Here 11 films that contain oxygen are compared by their minimum direct gap, electron affinity and ionisation energy, each value calculated with rSCAN as implemented in GPAW. Before these calculations, all structures were relaxed with a different method, PBEsol.

| crystal | crystal structure | film | minimum direct gap (eV) | electron affinity (eV) | ionisation energy (eV) |
|---|---|---|---|---|---|
| LiAlO2(001) | P4_12_12 | 9.4 Å | 4.5 | 2.20 | 6.685 |
| HfO2(100) | P4_2/nmc | 10.7 Å | 4.3 | 1.76 | 6.040 |
| Lu2O3(0001) | P-3m1 | 5.7 Å | 4.3 | 2.81 | 6.788 |
| AlGaO3(100) | C2/m | 17.5 Å | 3.9 | 3.36 | 7.257 |
| Ga2O3(0001) | R-3c | 9.0 Å | 3.6 | 3.83 | 7.407 |
| Al2O3(001) | C2/m | 10.9 Å | 3.4 | 3.53 | 6.979 |
| ZnO(001) | rock salt | 10.7 Å | 2.9 | 3.97 | 5.330 |
| TiO2(100) | P4_2/mnm | 6.9 Å | 2.5 | 5.71 | 8.257 |
| GaInO3(0001) | R-3 | 18.8 Å | 2.3 | 4.24 | 6.562 |
| Sc2GaInO6(10-10) | P-3m1 | 5.8 Å | 2.2 | 4.39 | 6.212 |
| GaInCu2O4(10-10) | P-3m1 | 5.4 Å | 1.3 | 4.48 | 5.229 |

At the top of the range stands LiAlO2(001), with a minimum direct gap of 4.5 eV. At the bottom stands GaInCu2O4(10-10), with 1.3 eV. If the rows are compared pairwise, the one with the larger electron affinity usually has the smaller minimum direct gap.

Against the tendency, TiO2(100) combines a larger electron affinity than Sc2GaInO6(10-10) (5.71 eV against 4.39 eV) with a minimum direct gap that is larger (2.5 eV against 2.2 eV). Averaged over the 3 crystals that contain indium, the minimum direct gap comes to 1.9 eV, compared with 3.7 eV for the rest.